This table holds the calculated band gaps of 9 crystals that contain silicon. The calculations were done in Quantum ESPRESSO at the PBE0 level. The crystal structures had been relaxed with PBEsol before these calculations. No calculation is involved in the mean atomic mass. It is fixed by the formula.

| crystal | structure | band gap (eV) | mean atomic mass (u) |
|---|---|---|---|
| SiO2 | I4_1/amd | 8.9 | 20.03 |
| SiO2 | P6_222 | 8.2 | 20.03 |
| Si2N2O | Cmc2_1 | 7.3 | 20.04 |
| Si3N4 | P6_3/m | 6.5 | 20.04 |
| SiC | wurtzite | 3.9 | 20.05 |
| SiC | zinc blende | 3.0 | 20.05 |
| TiSiC2 | P6_3mc | 2.7 | 24.99 |
| HfSiC2 | P6_3mc | 2.5 | 57.65 |
| ZrSiC2 | P6_3mc | 2.2 | 35.83 |

In most cases, the crystal with the larger band gap has the lower mean atomic mass. HfSiC2 and ZrSiC2 go against this tendency. With a band gap of 2.5 eV, HfSiC2 is above ZrSiC2 (2.2 eV), while the mean atomic mass of HfSiC2, 57.65 u, is higher than that of ZrSiC2, 35.83 u.